## Maximum atomic spin moment and maximum gap near the Fermi level for a set of point defects in crystals that contain oxygen

For 12 point defects in crystals that contain oxygen, the table gives the maximum atomic spin moment and maximum gap near the Fermi level as calculated with LDA. The calculations were run in SIESTA. These values were computed on structures that had already been relaxed with r2SCAN.

```
crystal    crystal structure                                      defect  max. spin moment of an atom (μB)  max. gap near the Fermi level (eV)
Sc2SiGeO7                 Cm                                     4.76% N                              0.68                                2.78
ZrHfO4                Pmn2_1                Zr vacancy, cell of 23 atoms                              0.79                                3.28
MgScGaO4                 R3m                Sc vacancy, cell of 27 atoms                              0.60                                2.68
AlPO4                 C222_1                  Pb-doped, cell of 24 atoms                              0.25                                4.29
Al2SiO5                 Pnma                   P-doped, cell of 32 atoms                              0.73                                2.30
YTaO4                   P2/c                  Mo-doped, cell of 24 atoms                              0.71                                2.52
Na2WO4                spinel                  Ta-doped, cell of 28 atoms                              0.22                                4.71
ZrHf2GeO8              I-42m            F interstitial, cell of 25 atoms                              0.19                                3.84
Na2CO3                  C2/m                                     12.5% B                              0.30                                3.78
SiGe3O8                   C2                  Al-doped, cell of 24 atoms                              0.21                                3.69
Mg4ZnCdO6                 Pm  Mg vacancy (site 2 of 4), cell of 23 atoms                              0.36                                2.30
ZnCdC2O6                 R-3                 C vacancy, cell of 39 atoms                              1.15                                1.80
```

The maximum atomic spin moment ranges from 0.19 μB for the F interstitial in ZrHf2GeO8 to 1.15 μB for the C vacancy in ZnCdC2O6. There is a general tendency for the maximum atomic spin moment to fall as the maximum gap near the Fermi level rises, though not in every case. The Zr vacancy in ZrHfO4 and the Mg vacancy in Mg4ZnCdO6 go against this. The maximum gap near the Fermi level of the Zr vacancy in ZrHfO4 is larger (3.28 eV against 2.30 eV), but its maximum atomic spin moment is larger than that of the Mg vacancy in Mg4ZnCdO6 (0.79 μB against 0.36 μB).